We calculate effective hole mass and band gap for 15 crystals of space group R3m with LAK, running VASP, and list the results below. We take structures that were relaxed beforehand with PBEsol, not with the method of these calculations. The mean atomic mass is not a calculated result. It follows directly from the formula.

```
crystal       hole mass (mₑ)  band gap (eV)  mean atomic mass (u)
Rb2TeBr3Cl3              1.6          2.450                 71.62
Ga3In4AsP6               0.3          1.067                 66.37
Y2Ni2BiSb                0.2          0.483                104.32
Zn4SnSe2S3               0.5          0.311                 63.44
Ti5Pt5Si2Ge3             0.6          1.180                 99.25
Y2AlInN4                 0.7          1.645                 46.96
Sc2AlIn2N5               0.6          1.680                 41.66
MgZn3Cd3Se7              0.4          1.799                 79.32
In4As3P                  0.1          0.784                 89.38
AlB3P2N2                 0.4          1.398                 18.67
Zn4CdSe5                 0.4          1.896                 76.88
Y2ScInN4                 0.5          1.445                 49.20
Ca3BiPO8                 3.3          2.058                 37.55
Y2GaInN4                 0.7          1.766                 52.30
InNO3                    1.5          2.258                 35.36
```

The table shows the effective hole mass mostly following the band gap: larger band gap, larger effective hole mass. MgZn3Cd3Se7 and Ti5Pt5Si2Ge3 do not fit the tendency. With the larger band gap (1.799 eV against 1.180 eV), MgZn3Cd3Se7 still has the smaller effective hole mass (0.4 mₑ against 0.6 mₑ). The band gap spans from 0.311 eV for Zn4SnSe2S3 to 2.450 eV for Rb2TeBr3Cl3.